The table lists the calculated volume per atom and formation energy of 9 crystals of four elements. All values were obtained with PBE+D3(BJ) in GPAW 26.7.0.

```
crystal,structure,volume per atom (Å³),formation energy (eV/atom)
InSb3Te4Se2,Cm,29.3,-0.1894
Cr2SiGeTe6,R3,26.3,-0.1818
AlGa9In2Se12,P31m,25.5,-0.5527
HfTaTe2Se2,Pm,24.5,-0.7913
PtSnSe3S,P3m1,21.8,-0.4011
Ti2Pt3Se9S,P3m1,20.3,-0.6712
TiPtSn2S8,P2/m,20.2,-0.7146
W3SnSe2S6,Pm,19.3,-0.5503
Ta2WMoS8,Cm,18.1,-1.0786
```

- In the table, the formation energy of Cr2SiGeTe6 (−0.1818 eV/atom) is the highest, and that of Ta2WMoS8 (−1.0786 eV/atom) the lowest.
- The formation energy and the volume per atom tend to rise together: where the formation energy is higher, the volume per atom is mostly larger as well.
- W3SnSe2S6 and HfTaTe2Se2 depart from this tendency. The formation energy of W3SnSe2S6 is higher (−0.5503 eV/atom against −0.7913 eV/atom), but its volume per atom is smaller (19.3 Å³ against 24.5 Å³).
- The comparison of PtSnSe3S with AlGa9In2Se12 gives a further exception. Although the formation energy of PtSnSe3S is higher (−0.4011 eV/atom against −0.5527 eV/atom), its volume per atom is smaller than that of AlGa9In2Se12 (21.8 Å³ against 25.5 Å³).
- Splitting the table gives 3 crystals that contain tellurium, with a mean formation energy of −0.3875 eV/atom. The other crystals average −0.6614 eV/atom.
- The formation energy of AlGa9In2Se12, −0.5527 eV/atom, is close to that of W3SnSe2S6, −0.5503 eV/atom. Their volumes per atom differ clearly: 25.5 Å³ against 19.3 Å³.